Using UPET with PET-OMat-S, formation energy, Young's modulus, Poisson's ratio and Debye temperature were computed for 13 crystals that contain carbon, and these values make up the table below.

```
crystal	structure	formation energy (eV/atom)	Young's modulus (GPa)	Poisson's ratio	elastic Debye temperature (K)
SiGePbC	R3m	0.57	96.0	0.2781	288.9
TiTaC	P3m1	-0.64	216.8	0.3019	405.9
TiTa4NbC4	C2/m	-0.70	338.4	0.2695	474.9
Ni2BC	Amm2	0.18	162.9	0.3732	480.7
Hf3CN2	Cmcm	-1.59	399.3	0.2333	503.0
TaNbC2	C2	-0.15	320.2	0.2890	505.9
Zn3SiGe2C3S3	P31m	-0.03	177.2	0.2313	528.0
HfNb2CN2	P3m1	-1.05	338.0	0.2881	539.9
Ti3CdC	Pm-3m	-0.48	238.3	0.2178	543.9
Zr7HfC6N2	C2/m	-1.20	391.2	0.2065	656.2
Si4GeC3	P-4m2	0.06	206.1	0.2743	671.2
Ti3CN2	Cmcm	-1.51	437.3	0.2105	907.5
SiC	P6_3mc	-0.26	430.6	0.1627	1142.6
```

The Young's modulus ranges from 96.0 GPa for SiGePbC up to 437.3 GPa for Ti3CN2. If the rows are compared pairwise, the one with the higher formation energy usually has the lower Young's modulus.

Compare SiC with HfNb2CN2. With -0.26 eV/atom against -1.05 eV/atom, SiC has the higher formation energy, and still its Young's modulus is higher: 430.6 GPa against 338.0 GPa. If only the 3 crystals that contain germanium are taken, the mean Young's modulus is 159.8 GPa. Without them it is 327.3 GPa.